The table lists the maximum zone-centre phonon frequency without LO shift, minimum optical phonon frequency and formation energy of 8 crystals that contain tungsten, as calculated with PBE+D3(BJ) in VASP.

```
crystal,structure,"max. phonon at Γ, no LO shift (cm⁻¹)",min. optical phonon at Γ (cm⁻¹),formation energy (eV/atom)
WMo3S8,Cm,467,36,-0.994
WMo3S8,Pmm2,467,34,-0.994
NbWSe4,P-6m2,315,25,-0.691
W3MoTe2Se6,Pmm2,331,27,-0.450
Cu2WS4,P-42m,450,91,-0.450
WTeSe,R3m,276,141,-0.283
WPBr,R3m,398,153,-0.168
WGe2,I4/mmm,272,174,-0.029
```

A mean formation energy of −0.813 eV/atom is found for the 3 crystals that contain sulfur. The others average −0.324 eV/atom. Crystals with a higher minimum optical phonon frequency tend to have a higher formation energy as well. An exception is formed by WMo3S8 (Cm) and W3MoTe2Se6: WMo3S8 (Cm) has the higher minimum optical phonon frequency (36 cm⁻¹ against 27 cm⁻¹), yet its formation energy is lower (−0.994 eV/atom against −0.450 eV/atom).